Table of minimum optical phonon frequency, maximum zone-centre phonon frequency without LO shift and band gap for crystals that contain yttrium

This table summarises the minimum optical phonon frequency, maximum zone-centre phonon frequency without LO shift and band gap of 7 crystals that contain yttrium. Each value comes from a PBEsol calculation run in Quantum ESPRESSO.

```
crystal	min. optical phonon at Γ (cm⁻¹)	max. phonon at Γ, no LO shift (cm⁻¹)	band gap (eV)
YGaCu2O4 (P-3m1)	40.55	736.6	0.6
YAlO3 (R32)	124.60	700.4	4.2
YCo2B2 (I4/mmm)	168.21	609.7	0.0
YAg2Sn (Heusler)	96.52	158.6	0.0
YGa3N4 (P3m1)	54.20	722.5	1.6
YAl2 (cubic Laves)	160.26	397.9	0.0
YGa2InN4 (P-42m)	128.07	641.7	0.9
```

On the whole, the band gap tends to rise with the maximum zone-centre phonon frequency without LO shift. YGaCu2O4 and YAlO3 go against this tendency. YGaCu2O4 has the higher maximum zone-centre phonon frequency without LO shift (736.6 cm⁻¹ against 700.4 cm⁻¹), yet its band gap is smaller (0.6 eV against 4.2 eV). Measured band gaps are usually larger than those obtained with PBEsol.